### The mean nearest-neighbour distance, density and formation energy of crystals of space group Fmm2

Calculations with MACE-MPA-0 in MACE give the mean nearest-neighbour distance, density and formation energy of the 11 crystals of space group Fmm2 listed in the table below. One column stands apart: the mean atomic mass is fixed by the formula and is not a result of the calculations. It should be kept in mind that such calculations say nothing about whether each of these crystals can actually be made. Some of them exist only on paper.

```
crystal       mean nearest-neighbour distance (Å)  density (g/cm³)  formation energy (eV/atom)  mean atomic mass (u)
CoPd3B2                                      2.28              9.8                     -0.0326                  66.6
NbAl5AgW2                                    2.62              8.2                     -0.0387                  78.2
MnFe2CoB2                                    2.12              7.8                     -0.3142                  41.2
Al2In2As3P                                   2.48              4.4                     -0.3693                  67.4
Ga4TeSeS2                                    2.56              4.5                     -0.4038                  68.7
Rb2Ti2Cu2PN3                                 2.22              4.1                     -0.5465                  46.7
VTl3Se2S2                                    2.54              6.5                     -0.5893                 110.8
Y3GeN3O2                                     2.05              5.8                     -1.8542                  45.9
Si3GeO8                                      1.63              2.1                     -2.6525                  23.7
TiSi3O8                                      1.64              1.8                     -2.9955                  21.7
ZrSi3O8                                      1.65              2.0                     -3.0047                  25.3
```

Of all the crystals in the table, NbAl5AgW2 has the largest mean nearest-neighbour distance, 2.62 Å, and Si3GeO8 the smallest, 1.63 Å. On the whole, the mean nearest-neighbour distance is larger where the mean atomic mass is higher. This is a tendency, not a strict law. One departure from the rule is found in VTl3Se2S2, whose mean atomic mass of 110.8 u is higher than the 78.2 u of NbAl5AgW2, while its mean nearest-neighbour distance of 2.54 Å is smaller than the 2.62 Å of NbAl5AgW2.